Calculated shear modulus, Debye temperature and Poisson's ratio of crystals that contain zinc

The table below lists the shear modulus, Debye temperature and Poisson's ratio of 10 crystals that contain zinc. All values were calculated with PBEsol in the unnamed code.

| crystal | structure | shear modulus (GPa) | elastic Debye temperature (K) | Poisson's ratio |
|---|---|---|---|---|
| Mg3ZnSi2 | Pn-3m | 38.1 | 457.0 | 0.2371 |
| MgZn4O5 | Imm2 | 40.6 | 414.0 | 0.3670 |
| ZnF2 | rutile | 35.8 | 398.6 | 0.3537 |
| Mg2ZnCdO4 | P-4m2 | 34.2 | 386.6 | 0.3711 |
| LaZnSi | P6_3/mmc | 61.2 | 379.1 | 0.2072 |
| K2ZnCdP2 | P-6m2 | 23.9 | 295.3 | 0.2292 |
| Zn5Te2Se3 | R3m | 26.4 | 250.0 | 0.3011 |
| ZnInAsSe | R3m | 25.9 | 246.8 | 0.3043 |
| ThZn2 | P6/mmm | 39.8 | 245.1 | 0.2983 |
| Zn2CdTe2S | Cm | 22.0 | 222.6 | 0.3180 |

Of the crystals in the table, Mg2ZnCdO4 has the highest Poisson's ratio, at 0.3711, and LaZnSi has the lowest, at 0.2072. Knowing the Poisson's ratio of a crystal in this table says little about its shear modulus.

Whether all of these crystals can be made is not something these calculations can tell. Some of them are known only on paper.